**Calculated electron affinity, ionisation energy and band gap of films that contain arsenic**

The table holds calculated electron affinity, ionisation energy and band gap of 11 films that contain arsenic. Method: PBEsol. Program: GPAW. Before these calculations, the structures had been relaxed with r2SCAN.

```
crystal,crystal structure,film,electron affinity (eV),ionisation energy (eV),band gap (eV)
TiRhAs(110),half-Heusler,8.2 Å,4.082,4.24,0.15
BiAsSe(110),Pnma,7.0 Å,4.157,4.51,0.36
AlIn2Sb2As(010),Imm2,19.8 Å,4.309,4.59,0.28
GaAs(110),zinc blende,18.4 Å,3.984,4.85,0.87
Ga3InSb2As2(11-20),P3m1,6.4 Å,4.451,4.91,0.46
BeSiAs2(110),I-42d,15.1 Å,4.649,5.08,0.43
Ga6As5P(010),Cm,6.0 Å,4.782,5.10,0.32
GaAlAs2(100),Pmn2_1,8.0 Å,4.020,5.12,1.10
AlGa3As3P(010),Cm,7.9 Å,4.016,5.12,1.11
GaInAs2(11-20),P3m1,6.2 Å,4.318,5.21,0.89
AlInAsP(100),Pmn2_1,10.2 Å,4.179,5.27,1.10
```

Where the ionisation energy is higher, the band gap is mostly larger too. Ga6As5P(010) does not follow this. Its ionisation energy is higher than that of GaAs(110), 5.10 eV against 4.85 eV. Yet its band gap is smaller: 0.32 eV against 0.87 eV.